The table lists the bulk modulus and volume per atom of 9 crystals of space group Pm-3m, calculated with PBEsol in VASP.

```
crystal   bulk modulus (GPa)  volume per atom (Å³)
ScRh3B                 218.6                 13.50
YRh3B                  202.9                 14.29
Hg3PbF8                 95.9                 14.83
LaRh3B                 186.4                 15.07
GaIn3As4                74.2                 21.72
Te3Se5                  70.9                 25.16
Ba4SeO3                 58.3                 25.20
Te5Se3                  65.5                 27.59
Cs3KBr4                 12.9                 44.45
```

- A larger volume per atom is, as a rule, accompanied by a lower bulk modulus.
- The tendency does not hold for LaRh3B and Hg3PbF8. Although the volume per atom of LaRh3B, 15.07 Å³, is larger than that of Hg3PbF8, 14.83 Å³, its bulk modulus of 186.4 GPa is higher than the 95.9 GPa of Hg3PbF8.
- The 3 crystals that contain boron have a mean bulk modulus of 202.6 GPa, the others one of 63.0 GPa.